**Maximum gap near the Fermi level and maximum atomic spin moment, point defects in crystals that contain lithium**

Maximum gap near the Fermi level and maximum atomic spin moment were calculated for 10 point defects in crystals that contain lithium with LDA in VASP and are collected below. Structures relaxed beforehand with PBEsol.

| crystal | crystal structure | defect | max. gap near the Fermi level (eV) | max. spin moment of an atom (μB) |
|---|---|---|---|---|
| LiCl | Immm | Cd-doped, +1.5% biaxial strain in the (110) plane, cell of 54 atoms | 3.69 | 0.33 |
| Li2TaNbO6 | R3 | Hf-doped, cell of 40 atoms | 3.32 | 0.09 |
| LiHS | Pmc2_1 | H vacancy (site 2 of 2), cell of 23 atoms | 2.89 | 0.32 |
| Li2NbSbO6 | R-3 | Li vacancy, cell of 39 atoms | 2.80 | 0.09 |
| LiNbO3 | R-3 | Pb-doped, cell of 40 atoms | 2.48 | 0.28 |
| Li3AsO4 | Pmn2_1 | F-doped, cell of 32 atoms | 2.06 | 0.25 |
| LiH2N | I-4 | 25% C | 1.81 | 0.39 |
| LiGaSe2 | Pna2_1 | I-doped, cell of 32 atoms | 1.75 | 0.20 |
| Li3N | P6/mmm | Li vacancy (2-fold site), cell of 31 atoms | 1.09 | 0.25 |
| Li5PS4Cl2 | Amm2 | 6.25% Bi | 1.04 | 0.35 |

- Range of maximum gap near the Fermi level: from 1.04 eV for Li5PS4Cl2 with 6.25% Bi to 3.69 eV for Cd-doped LiCl.
- Checked maximum gap near the Fermi level against maximum atomic spin moment: no clear connection in these data.
- Crystals that contain niobium: 3, mean maximum gap near the Fermi level 2.87 eV. All others: mean 2.05 eV.